## Crystals that contain arsenic: minimum optical phonon frequency and volume per atom

Below are 14 crystals that contain arsenic. Their minimum optical phonon frequency and volume per atom come from calculations with SevenNet-0+D3(BJ) in SevenNet. The mean atomic mass is fixed by the formula. The calculations do not change it.

```
crystal      structure  mean atomic mass (u)  min. optical phonon at Γ (cm⁻¹)  volume per atom (Å³)
Lu2AsPO8         I-4m2                 48.65                               94                  12.0
Si3Ge3As2P4         Cm                 47.99                               55                  21.0
Ga8As3P5            Pm                 58.59                               72                  21.1
Na3As            Fm-3m                 35.97                               90                  21.5
Al2AsP             R3m                 39.96                               95                  21.5
Al5As4P            R3m                 46.56                               52                  22.2
Ga5As4P            R3m                 67.93                               40                  22.3
AlGa3Sb2As2       P3m1                 78.69                               31                  25.5
AlGaSbAs          Pmm2                 73.35                               73                  25.7
AlIn6As6P           Cm                 85.46                               39                  27.0
LuTlAsCl           R3m                122.43                               46                  27.4
Bi5AsTe3Se3       P3m1                144.96                               16                  30.1
BaInAs            P3m1                109.02                               74                  31.9
In5Sb4As          Imm2                113.61                               32                  33.6
```

In the table, the minimum optical phonon frequency ranges from 16 cm⁻¹ for Bi5AsTe3Se3 to 95 cm⁻¹ for Al2AsP. So Al2AsP has the highest minimum optical phonon frequency and Bi5AsTe3Se3 the lowest minimum optical phonon frequency. Crystals with a higher minimum optical phonon frequency mostly have a lower mean atomic mass. This is a trend, not a strict rule.

Compare LuTlAsCl with AlGa3Sb2As2. The minimum optical phonon frequency is higher for LuTlAsCl (46 cm⁻¹) than for AlGa3Sb2As2 (31 cm⁻¹). But the mean atomic mass of LuTlAsCl (122.43 u) is higher than that of AlGa3Sb2As2 (78.69 u). The same happens with BaInAs and Al5As4P. BaInAs has a higher minimum optical phonon frequency than Al5As4P, 74 cm⁻¹ compared with 52 cm⁻¹. Its mean atomic mass is higher, though: 109.02 u compared with 46.56 u.